The effective hole mass, band gap and effective electron mass of crystals that contain tin

For this exercise, the effective hole mass, band gap and effective electron mass of 7 crystals that contain tin were calculated with PBE, using CP2K 2026.2, and collected in the table below. Before these calculations, the crystal structures had been relaxed with LDA. Only the mean atomic mass was independent of the calculations, being fixed by the formula of each crystal.

```
crystal,hole mass (mₑ),band gap (eV),electron mass (mₑ),mean atomic mass (u)
Li2SnBiAsS6 (P3),1.111,0.41,0.40,55.4
MgCdSn2O4 (P4mm),1.430,0.57,0.46,54.8
ZrTiSn2O6 (P4mm),0.456,0.92,0.91,47.3
Si4SnC5 (R3m),0.615,1.19,0.39,29.1
BaSnS2 (P2_1/c),0.415,1.71,0.36,80.0
SiGeSn2O8 (Cmm2),1.552,1.71,0.24,38.8
Hf2GeSnO8 (Immm),1.653,2.21,0.35,56.4
```

Reading down the column, we found the largest band gap for Hf2GeSnO8 (2.21 eV) and the smallest band gap for Li2SnBiAsS6 (0.41 eV). On the whole, the effective electron mass was smaller where the band gap was larger. Comparing ZrTiSn2O6 with Li2SnBiAsS6 gave a counterexample. The band gap of ZrTiSn2O6, 0.92 eV, was larger than that of Li2SnBiAsS6, 0.41 eV, whereas its effective electron mass, 0.91 mₑ, was larger than the 0.40 mₑ found for Li2SnBiAsS6.